**Surface energy and density of states near the Fermi level for a set of films with (010) faces**

For each of 11 films with (010) faces the table gives surface energy and density of states near the Fermi level from PBEsol calculations run in VASP.

| crystal | crystal structure | film | surface energy (J/m²) | DOS within 0.2 eV of the Fermi level (states/eV per atom) |
|---|---|---|---|---|
| In2SbAs(010) | Cm | 11.4 Å | 0.4 | 0.44 |
| MoCS(010) | Cmc2_1 | 20.2 Å | 1.1 | 0.41 |
| MgScGe2(010) | Amm2 | 8.1 Å | 1.2 | 0.56 |
| LuYInNi2(010) | Amm2 | 5.7 Å | 1.5 | 0.80 |
| Y2AlRe2Sb(010) | Amm2 | 4.2 Å | 1.7 | 0.83 |
| Ni3Pd2PtSi3(010) | Amm2 | 10.5 Å | 2.0 | 0.33 |
| TaNb(010) | Cmmm | 18.5 Å | 2.4 | 1.34 |
| FeCo(010) | Imma | 4.0 Å | 2.6 | 0.93 |
| Fe2Ni(010) | Immm | 8.4 Å | 2.7 | 1.00 |
| NbMo(010) | Cmmm | 4.5 Å | 2.7 | 1.28 |
| VW(010) | Cmmm | 4.4 Å | 3.2 | 1.40 |

On the whole, the surface energy is higher for crystals whose density of states near the Fermi level is higher. An exception: MgScGe2(010) has a higher density of states near the Fermi level than Ni3Pd2PtSi3(010) (0.56 states/eV per atom against 0.33 states/eV per atom), yet its surface energy is lower (1.2 J/m² against 2.0 J/m²). The density of states near the Fermi level is highest for VW(010) (1.40 states/eV per atom) and lowest for Ni3Pd2PtSi3(010) (0.33 states/eV per atom).